## Crystals of two elements: minimum optical phonon frequency and density

The minimum optical phonon frequency and density of 12 crystals of two elements were calculated with PBEsol in the unnamed plane-wave code and are tabulated below. Unlike the other quantities, the mean atomic mass is taken from the formula rather than calculated.

| crystal | mean atomic mass (u) | min. optical phonon at Γ (cm⁻¹) | density (g/cm³) |
|---|---|---|---|
| LiIn (P4/mmm) | 61 | 296.40 | 5.4 |
| NiRu (P4/mmm) | 80 | 185.07 | 11.1 |
| IrRu (WC type) | 147 | 170.04 | 17.8 |
| Rh2Ru5 (C2/m) | 102 | 137.88 | 12.6 |
| Al3Cu5 (Cmmm) | 50 | 106.27 | 6.7 |
| LiMg7 (P-6m2) | 22 | 101.72 | 1.7 |
| AlIn (Fd-3m) | 71 | 99.90 | 5.5 |
| CuAg (WC type) | 86 | 95.28 | 10.0 |
| MgCl2 (Pnnm) | 32 | 56.43 | 2.5 |
| Ge4Sn (I-4m2) | 82 | 44.08 | 5.4 |
| SiSn (wurtzite) | 73 | 43.04 | 4.5 |
| In2O3 (P-4m2) | 56 | −75.18 | 6.6 |

The mean atomic mass broadly follows the density: crystals whose density is higher mostly have a higher mean atomic mass. Al3Cu5 departs from this: its density is higher than that of SiSn (6.7 g/cm³ against 4.5 g/cm³), yet its mean atomic mass is lower (50 u against 73 u). In SiSn the volume per atom is 26.923 Å³, against 12.407 Å³ in Al3Cu5. This difference makes SiSn less dense than Al3Cu5, even though its atoms are heavier. The comparison of In2O3 with Ge4Sn also runs counter to the tendency. The density of In2O3 is higher (6.6 g/cm³ against 5.4 g/cm³), while its mean atomic mass (56 u) is lower than that of Ge4Sn (82 u). Ge4Sn is less dense than In2O3 despite its heavier atoms, because they take up more room, with a volume per atom of 25.119 Å³ against 14.062 Å³. The density ranges from 1.7 g/cm³ for LiMg7 to 17.8 g/cm³ for IrRu. For the 3 crystals that contain ruthenium, the mean density is 13.8 g/cm³, against 5.4 g/cm³ for the others.

Imaginary phonon frequencies are listed in the table as negative values. Their presence shows that the structure is unstable in the given form.